The table below lists the effective hole mass and mean nearest-neighbour distance of 10 crystals that contain silicon, all calculated with PBEsol in VASP 6.6.1.

```
crystal,structure,hole mass (mₑ),mean nearest-neighbour distance (Å)
Mg2SiSnSb4,I-4,0.1,2.672
Zn2SiSnP4,I-4,0.2,2.318
Si2SnPbS6,R3,0.5,2.210
Si3PbC4,Cm,0.6,1.927
Si5PbC6,P31m,0.6,1.912
Si2GeC,I-42d,0.8,2.044
SiGeSn2O8,P-1,1.4,1.858
TiSiO4,I4_1md,1.5,1.792
Zr3SiO8,Immm,1.7,1.916
MgZnSiSnO6,R3,2.9,1.872
```

In this set, Mg2SiSnSb4 has the largest mean nearest-neighbour distance, 2.672 Å, and TiSiO4 the smallest, 1.792 Å. On the whole, mean nearest-neighbour distance and effective hole mass move in opposite directions here. Where the mean nearest-neighbour distance is larger, the effective hole mass is usually smaller.

Compare Zr3SiO8 with SiGeSn2O8. Although Zr3SiO8 has the larger mean nearest-neighbour distance, 1.916 Å against 1.858 Å, its effective hole mass of 1.7 mₑ is larger than that of SiGeSn2O8, 1.4 mₑ. SiGeSn2O8 and MgZnSiSnO6 have nearly the same mean nearest-neighbour distance (1.858 Å and 1.872 Å), but their effective hole mass differs clearly: 1.4 mₑ against 2.9 mₑ.